# Table: density of states near the Fermi level and defect formation energy of point defects in crystals that contain magnesium

Below are 6 point defects in crystals that contain magnesium with their density of states near the Fermi level and defect formation energy. All values were calculated with PBE in Quantum ESPRESSO.

| crystal | crystal structure | defect | DOS within 0.4 eV of the Fermi level (states/eV per atom) | defect formation energy (eV) |
|---|---|---|---|---|
| BaMg4Si3 | P4/mmm | Si vacancy (8-fold site), cell of 31 atoms | 0.261 | 1.760 |
| MgAg2 | C2/m | Ag vacancy (site 2 of 3), cell of 35 atoms | 0.320 | 0.922 |
| Mg4P2Se | P4/mmm | Se interstitial, cell of 29 atoms | 0.367 | -2.515 |
| Mg5Cd | C2/m | Cd vacancy, cell of 35 atoms | 0.405 | 0.825 |
| CaLiMg2 | P4/mmm | Mg interstitial, cell of 33 atoms | 0.594 | 0.836 |
| Mg2Mn2N | P4/mmm | Mn vacancy (10-fold site), cell of 29 atoms | 0.658 | 1.455 |

Of all the crystals here, the Si vacancy in BaMg4Si3 has the highest defect formation energy (1.760 eV) and the Se interstitial in Mg4P2Se the lowest (-2.515 eV). The defect formation energy does not follow the density of states near the Fermi level in any clear way in this set. The defects are all neutral, and their energies refer to atoms exchanged with the pure elements.